# Calculated band gap and volume per atom of crystals that contain potassium

The table below lists the band gap and volume per atom of 10 crystals that contain potassium, all calculated with PBEsol in VASP.

\begin{tabular}{lrrr}
\hline
crystal & structure & band gap (eV) & volume per atom (Å³) \\
\hline
KNO2 & Cm & 2.431 & 18.423 \\
KLaSe2 & R-3m & 2.168 & 31.355 \\
K3Cr2AgO8 & P-3m1 & 2.096 & 15.567 \\
Cs2RbKS6 & Cm & 1.377 & 30.270 \\
K4SnTe4 & P-43m & 0.805 & 40.386 \\
K4CdAsP & R3m & 0.739 & 36.305 \\
K4NaCuSb2 & R-3m & 0.462 & 33.957 \\
K2InTlSe2O2 & Pmm2 & 0.000 & 26.296 \\
KCuSbO3 & Imm2 & 0.000 & 13.680 \\
K2PdCl4 & I4/mmm & 0.000 & 26.130 \\
\hline
\end{tabular}

For the crystals listed, the band gap and the volume per atom appear to vary independently of each other. If the table is divided into the 4 crystals that contain oxygen and the others, the mean volume per atom of the two groups is 18.491 Å³ and 33.067 Å³ respectively. In this set, K4SnTe4 stands at the top in volume per atom, with 40.386 Å³, and KCuSbO3 at the bottom, with 13.680 Å³.